Calculations with LDA in FLEUR gave the effective electron mass and band gap of the 9 crystals of space group P4/nmm listed here. All structures used here had been relaxed beforehand with PBEsol.

| crystal | electron mass (mₑ) | band gap (eV) |
|---|---|---|
| SrClF | 0.542 | 5.58 |
| BaBrF | 0.513 | 4.57 |
| BaIF | 0.469 | 3.70 |
| NaLaSO | 0.463 | 3.07 |
| ZnPbO2 | 0.254 | 0.30 |
| BaCdAsF | 0.241 | 0.83 |
| CaZnAsF | 0.232 | 1.01 |
| KLiTe | 0.231 | 2.35 |
| NaMgAs | 0.100 | 0.90 |

At 0.542 mₑ, SrClF showed the largest effective electron mass of the table. NaMgAs showed the smallest effective electron mass, at 0.100 mₑ. As a tendency, the effective electron mass was larger for crystals with a larger band gap. Against this tendency, the effective electron mass of KLiTe (0.231 mₑ) was smaller than that of ZnPbO2 (0.254 mₑ), even though its band gap was larger (2.35 eV against 0.30 eV). Averaged over the 3 crystals that contain arsenic, the effective electron mass was 0.191 mₑ. For the remaining crystals the mean was 0.412 mₑ.